## Table of work function and density of states near the Fermi level for films with (001) faces

The following values of work function and density of states near the Fermi level for 9 films with (001) faces are calculated, not measured. The calculations used PBE as implemented in GPAW.

| crystal | crystal structure | film | work function (eV) | DOS within 0.2 eV of the Fermi level (states/eV per atom) |
|---|---|---|---|---|
| Pd(001) | fcc | 9.8 Å | 5.08 | 2.18 |
| Ti2N(001) | rutile | 6.1 Å | 3.15 | 1.08 |
| NbV2Si6(001) | C222 | 6.4 Å | 4.20 | 0.97 |
| NbMo2As3(001) | – | 10 Å, Nb at the surface | 3.11 | 0.80 |
| MnB(001) | Pnma | 6.2 Å | 4.77 | 0.72 |
| CoWP(001) | Pnma | 13.5 Å | 4.34 | 0.68 |
| CuSe2(001) | Pnnm | 9.5 Å | 5.09 | 0.59 |
| PdBi2(001) | C2/m | 5.6 Å | 4.15 | 0.56 |
| VC(001) | rock salt | 12.5 Å | 4.22 | 0.55 |

The work function and the density of states near the Fermi level do not appear to be related in any consistent way here. Pd(001) has the highest density of states near the Fermi level in the table, at 2.18 states/eV per atom, while VC(001) has the lowest, at 0.55 states/eV per atom.